FLEUR was used with LDA (VWN) to calculate the minimum direct gaps of the 6 crystals that contain aluminium tabulated below. The crystal structures had been relaxed beforehand with r2SCAN, not with the method used for these calculations. Unlike the other columns, the mean atomic mass comes straight from the composition and involves no calculation of the crystal.

| crystal | structure | mean atomic mass (u) | minimum direct gap (eV) |
|---|---|---|---|
| Sc2AlN3 | Immm | 26 | 1.5 |
| Al2GaAs3 | P3m1 | 58 | 0.9 |
| Ga3AlAs4 | I-42m | 67 | 0.6 |
| AlP | wurtzite | 29 | 2.3 |
| Sc2AlIn3N6 | Amm2 | 45 | 1.5 |
| Mg2AlCuSe4 | I-42m | 57 | 1.3 |

At 2.3 eV, the minimum direct gap of AlP is the largest in the table, whereas that of Ga3AlAs4, at 0.6 eV, is the smallest. On the whole, mean atomic mass and minimum direct gap move in opposite directions: where the mean atomic mass is higher, the minimum direct gap tends to be smaller. One counter-example is AlP, whose mean atomic mass of 29 u is higher than the 26 u of Sc2AlN3. Even so, its minimum direct gap is larger, at 2.3 eV compared with 1.5 eV.